Calculated with SevenNet-l3i5 in SevenNet: Debye temperature and elastic constant C12 of 13 crystals of space group P3m1.

\begin{tabular}{lrr}
\hline
crystal & elastic Debye temperature (K) & C12 (GPa) \\
\hline
Si5GeSnC5 & 600 & 97.84 \\
HfTiVN3 & 487 & 209.60 \\
TiWC & 401 & 139.83 \\
Co2RhIr & 392 & 224.67 \\
Al3AsPN & 381 & 67.92 \\
TiTa3Al2C2 & 375 & 121.24 \\
GaInAs2 & 242 & 33.10 \\
ZnHgO2 & 225 & 73.80 \\
MgCd2SeS2 & 222 & 37.91 \\
Zn4TeSe3 & 216 & 42.86 \\
ZnHgS2 & 210 & 45.64 \\
ZnHgSe2 & 174 & 38.20 \\
BaTiSe3 & 154 & 48.38 \\
\hline
\end{tabular}

Crystals with a higher Debye temperature mostly have a higher elastic constant C12 as well. The tendency does not always hold. For GaInAs2, the Debye temperature is higher than for BaTiSe3 (242 K against 154 K), and still its elastic constant C12 is lower (33.10 GPa against 48.38 GPa).

Only one element changes in the series ZnHgO2 225 K, ZnHgS2 210 K, ZnHgSe2 174 K. The Debye temperature falls at every step down the group. Of the crystals listed, 3 contain carbon. For them the Debye temperature averages 459 K. The remaining crystals average 270 K. 600 K for Si5GeSnC5 is the highest Debye temperature listed. The lowest is 154 K, for BaTiSe3.